For 9 point defects in crystals that contain silicon, the table gives the change in volume per atom and distance to the site's neighbours as obtained from r2SCAN calculations carried out with GPAW 26.7.0.

| crystal | crystal structure | defect | change in volume (%) | mean distance to neighbours (Å) |
|---|---|---|---|---|
| SiGe7 | P3m1 | 3.57% Ga | 0.0 | 2.43 |
| CoSi2 | fluorite | Ni-doped, cell of 24 atoms | 0.2 | 2.33 |
| Si | P6_3/mmc | Se-doped, cell of 36 atoms | 0.7 | 2.53 |
| SiC | P6_3mc | Li-doped, cell of 32 atoms | 1.4 | 2.11 |
| Si3Ge | Pmm2 | 11.1% Ga | 1.6 | 2.43 |
| Si7Ge3 | Cm | Bi-doped, cell of 30 atoms | 1.9 | 2.66 |
| PdPt2IrSi4 | Pm | 25% Ge | 2.2 | 2.63 |
| Si4Ge7Sn | P3m1 | Bi-doped, cell of 36 atoms | 2.3 | 2.78 |
| Ti4Ni4Si3Ge | Pm | 25% Ag | 5.2 | 2.74 |

There is a general tendency in the table for the distance to the site's neighbours to be larger when the change in volume per atom is larger. Li-doped SiC and SiGe7 with 3.57% Ga show that the rule can fail. The change in volume per atom is larger for Li-doped SiC (1.4 %) than for SiGe7 with 3.57% Ga (0.0 %), whereas the distance to the site's neighbours is smaller for Li-doped SiC (2.11 Å) than for SiGe7 with 3.57% Ga (2.43 Å). Of the crystals listed, Ti4Ni4Si3Ge with 25% Ag has the largest change in volume per atom, 5.2 %, and SiGe7 with 3.57% Ga the smallest, 0.0 %.